**Point defects in crystals that contain fluorine: maximum atomic spin moment and maximum gap near the Fermi level**

The table below gives the maximum atomic spin moment and maximum gap near the Fermi level of 6 point defects in crystals that contain fluorine, as calculated with LDA in GPAW 26.7.0. The crystal structures had previously been relaxed with PBE, and these calculations were made on the relaxed structures.

```
crystal,crystal structure,defect,max. spin moment of an atom (μB),max. gap near the Fermi level (eV)
LiPF6,R-3,"Ge-doped, +3% biaxial strain in the (0001) plane, cell of 32 atoms",0.09,6.5
Na2LiF3,P-3m1,"Na vacancy, cell of 23 atoms",0.10,6.5
AlF3,R-3c,"F vacancy, cell of 31 atoms",0.10,5.0
MgF2,Imma,"F interstitial, cell of 25 atoms",0.38,5.8
MgHgF4,Cmmm,"S-doped, −0.8% biaxial strain in the (100) plane, cell of 24 atoms",0.42,1.2
ZnF2,rutile,"25% Ag, +1.6% biaxial strain in the (001) plane",0.55,1.9
```

As a rule, the maximum atomic spin moment and the maximum gap near the Fermi level move in opposite directions in this table, although individual crystals may depart from this. An exception is found in the F interstitial in MgF2 and the F vacancy in AlF3. The maximum atomic spin moment of the F interstitial in MgF2 is larger (0.38 μB against 0.10 μB), but its maximum gap near the Fermi level, at 5.8 eV, is larger than that of the F vacancy in AlF3, at 5.0 eV.